# Table of effective hole mass, formation energy and effective electron mass for crystals of three elements

We computed the effective hole mass, formation energy and effective electron mass of 19 crystals of three elements at the TM level in VASP, and the table gathers the values. The mean atomic mass needs no calculation beyond the formula of each crystal.

```
crystal               mean atomic mass (u)  hole mass (mₑ)  formation energy (eV/atom)  electron mass (mₑ)
RbCdP (P4/nmm)                       76.28            0.50                      -0.358               0.126
ScIn2N3 (Immm)                       52.77            0.44                      -0.577               0.129
In2Se2S (Cm)                         83.93            0.93                      -0.535               0.132
ScGa5N6 (P3m1)                       39.80            0.53                      -0.692               0.190
B2PN (P-4m2)                         16.65            0.26                      -0.297               0.261
LiAlC (half-Heusler)                 15.31            0.43                      -0.150               0.264
LiGaC (half-Heusler)                 29.56            0.28                       0.071               0.292
CsCdP (P4/nmm)                       92.10            0.50                      -0.378               0.300
LiInS2 (I-42d)                       46.47            0.68                      -1.008               0.306
Li2SiTe3 (Imm2)                      70.79            0.71                      -0.515               0.309
Al2AsP (R3m)                         39.96            0.31                      -0.459               0.318
Cu2PbO2 (I4_1/amd)                   73.26            0.89                      -0.609               0.326
Sr3Ga2O6 (I4/mmm)                    45.30            1.12                      -2.534               0.342
Al2Se2S (Cm)                         48.79            0.84                      -0.895               0.384
CaSiAs2 (I-42d)                      54.50            0.27                      -0.600               0.468
Ca4H7F (P-43m)                       15.53            0.39                      -1.036               0.624
ScAl5N6 (P3m1)                       21.99            1.39                      -1.422               1.089
LaNbSe4 (I4_1/a)                     91.28            0.90                      -1.117               1.549
Pb2Bi2O7 (Fd-3m)                     85.85            4.04                      -1.156               1.992
```

Crystals with a larger effective electron mass mostly show a lower formation energy, although not every pair need follow this. Compare Al2AsP and ScGa5N6. Al2AsP has the larger effective electron mass, 0.318 mₑ against 0.190 mₑ, yet the formation energy of Al2AsP, at -0.459 eV/atom, is higher than the -0.692 eV/atom of ScGa5N6. At the top end of the effective electron mass values sits Pb2Bi2O7 with 1.992 mₑ. At the bottom end is RbCdP with 0.126 mₑ.